# Single layers: effective electron mass and minimum direct gap

In the table, 7 single layers are given with their effective electron mass and minimum direct gap, which were obtained from GLLB-SC calculations in GPAW. Prior to these calculations, the structures were relaxed with PBE.

\begin{tabular}{lrr}
\hline
crystal & electron mass (mₑ) & minimum direct gap (eV) \\
\hline
BiSb3Se6 & 0.14 & 1.511 \\
BiSbTe3 & 0.11 & 1.665 \\
In2NCl & 0.17 & 1.685 \\
Ga6Se5S & 0.19 & 3.147 \\
CdHgBr4 & 0.58 & 3.765 \\
ZnCdBr4 & 0.45 & 5.431 \\
CaZnH4O4 & 0.59 & 7.015 \\
\hline
\end{tabular}

A tendency can be seen for the effective electron mass to be larger in crystals whose minimum direct gap is larger. BiSbTe3 and BiSb3Se6 go against this. Although the minimum direct gap of BiSbTe3 (1.665 eV) is larger than that of BiSb3Se6 (1.511 eV), a smaller effective electron mass is obtained for BiSbTe3: 0.11 mₑ against 0.14 mₑ. Of all crystals in the table, BiSbTe3 has the smallest effective electron mass (0.11 mₑ) and CaZnH4O4 the largest (0.59 mₑ).